# Table of density and bulk modulus for crystals that contain cobalt

The density and bulk modulus of 15 crystals that contain cobalt are collected here. Each value is the result of a calculation with MACE-MPA-0 in MACE.

| crystal | density (g/cm³) | bulk modulus (GPa) |
|---|---|---|
| La2TiCoS6 (P4/mmm) | 4.8 | 82 |
| CoWMo2Si8 (Immm) | 6.9 | 226 |
| Mn3CoB2 (Fmm2) | 7.9 | 223 |
| CoPd3Si2Ge2 (Pm) | 8.2 | 138 |
| Mn2FeCo2Ni7 (Pm) | 8.5 | 188 |
| Fe2Co5 (C2/m) | 8.5 | 157 |
| Co4NiPdPt2O8 (C2/m) | 8.9 | 174 |
| CoNi2Cu4 (Imm2) | 8.9 | 154 |
| FeCo2SnC (P4/mmm) | 9.0 | 220 |
| CoCu2Ag (Cmmm) | 9.1 | 131 |
| Co3Ag (I4/mmm) | 9.3 | 166 |
| MnFeCo3Pd3 (P2/m) | 9.5 | 164 |
| Nb3Co7Mo3 (R3m) | 9.5 | 212 |
| Lu2CoRuC2 (Pmmm) | 10.0 | 150 |
| Fe2CoPt (Amm2) | 11.8 | 196 |

Sorted by density, the crystals show no orderly pattern in their bulk moduli.